## Calculated effective hole mass, formation energy and mean nearest-neighbour distance for crystals that contain arsenic

For 10 crystals that contain arsenic, the table gives the effective hole mass, formation energy and mean nearest-neighbour distance as calculated in VASP at the r2SCAN+rVV10 level. No calculation is needed for the mean atomic mass, since the formula determines it.

| crystal | mean atomic mass (u) | hole mass (mₑ) | formation energy (eV/atom) | mean nearest-neighbour distance (Å) |
|---|---|---|---|---|
| B2AsN (P-6m2) | 27.6 | 0.11 | 0.619 | 1.7547 |
| GaBAsN (P-6m2) | 42.4 | 0.19 | 0.051 | 1.8952 |
| GeAs4Te6S (P-3m1) | 97.5 | 0.23 | -0.015 | 2.8268 |
| B6AsN5 (R32) | 17.5 | 0.45 | -0.788 | 1.5089 |
| Al3SbAs2 (P3m1) | 58.8 | 0.26 | -0.439 | 2.4869 |
| InBAsN (Amm2) | 53.6 | 0.25 | -0.195 | 1.7264 |
| AsTeI (P3m1) | 109.8 | 0.51 | -0.253 | 2.8816 |
| Al4As3P (Pc) | 45.5 | 0.29 | -0.635 | 2.4090 |
| Pb4As2Te2S5 (R-3m) | 107.2 | 0.28 | -0.447 | 2.8796 |
| Ga6AsN5 (R32) | 46.9 | 0.26 | -0.128 | 1.8996 |

The effective hole mass ranges from 0.11 mₑ for B2AsN to 0.51 mₑ for AsTeI. Crystals with a larger effective hole mass mostly have a lower formation energy. The tendency does not hold for AsTeI and Al4As3P. Although AsTeI has a larger effective hole mass (0.51 mₑ against 0.29 mₑ), its formation energy of -0.253 eV/atom is higher than the -0.635 eV/atom of Al4As3P. Calculations of this kind do not show whether all of these crystals can be made. Some of them exist only on paper.